For 19 crystals that contain tin, we calculated the effective electron mass and band gap using LDA as implemented in GPAW 26.7.0, and the results are collected here. We used structures previously relaxed at the PBEsol level. The mean atomic mass comes from the formula alone and needs no calculation.

```
crystal,mean atomic mass (u),electron mass (mₑ),band gap (eV)
MgSnPbBr6 (P312),92.18,0.33,1.642
HfSnPb4Sb2O13 (Cm),75.12,0.31,1.349
Na2SnSe3 (P-1),66.93,0.20,0.920
ZnSn5O6 (Cm),62.91,0.61,0.877
BaSrHfSnO6 (I-4),61.81,0.38,3.992
CaTa4Sn3O14 (R-3m),61.09,0.90,1.242
CaTa2SnO7 (Imma),57.52,0.81,1.008
Ca3Ta4SnO14 (R-3m),53.94,0.75,1.266
ZrSnO3 (P4mm),51.59,0.34,1.293
SnO2 (I4_1/amd),50.24,0.22,1.454
Sr2ZrSnO6 (I4/m),48.12,0.51,4.043
SiGeSn2O8 (Cmmm),38.84,0.22,1.169
SiGeSn2O8 (Imm2),38.84,0.24,1.615
SiGeSn2O8 (Pm),38.84,0.24,1.448
SnSiO4 (C222_1),35.13,0.53,2.889
SiGe2SnO8 (Pm),35.00,0.26,1.678
Si2GeSnO8 (P-1),31.29,0.32,2.433
Si4SnC5 (Imm2),29.11,0.30,0.881
Li4SnO4 (Cmcm),23.39,0.51,2.684
```

We find no clear connection between the mean atomic mass and the effective electron mass in this set.